Listed below are 9 crystals of space group Fmm2 together with their density, band gap, mean nearest-neighbour distance and lattice parameter b. These values were obtained from PBE+D3(BJ) calculations in GPAW.

| crystal | density (g/cm³) | band gap (eV) | mean nearest-neighbour distance (Å) | b (Å) |
|---|---|---|---|---|
| AlIn3Bi2Sb2 | 7.8 | 0.0 | 2.9256 | 9.5721 |
| Al3InBi2Sb2 | 6.7 | 0.0 | 2.8138 | 8.8714 |
| ZrHf2TiBr4N4 | 5.9 | 1.4 | 2.2739 | 8.1371 |
| Cu2WSe2S2 | 5.8 | 1.2 | 2.2977 | 7.8148 |
| Cs2Au2Br3Cl3 | 5.2 | 0.4 | 2.6990 | 11.0345 |
| Cs2Ag2Br3Cl3 | 4.6 | 0.0 | 2.7491 | 10.7240 |
| Cu2SnP2Cl2 | 4.4 | 0.0 | 2.3393 | 7.8933 |
| ZnAl2P2I2 | 3.9 | 0.8 | 2.4163 | 8.0820 |
| BP | 2.2 | 0.0 | 1.8456 | 7.1304 |

The largest lattice parameter b in the table belongs to Cs2Au2Br3Cl3 (11.0345 Å). The smallest belongs to BP (7.1304 Å). A tendency is apparent: where the mean nearest-neighbour distance is larger, the lattice parameter b is usually larger as well. One exception is AlIn3Bi2Sb2, compared with Cs2Au2Br3Cl3. Although the mean nearest-neighbour distance of AlIn3Bi2Sb2 is larger (2.9256 Å against 2.6990 Å), its lattice parameter b (9.5721 Å) is smaller than that of Cs2Au2Br3Cl3 (11.0345 Å). Averaged over the 3 crystals that contain bromine, the lattice parameter b is 9.9652 Å. For the others, the average is 8.2273 Å.

The band gaps here are from PBE+D3(BJ), which usually gives smaller values than measurement.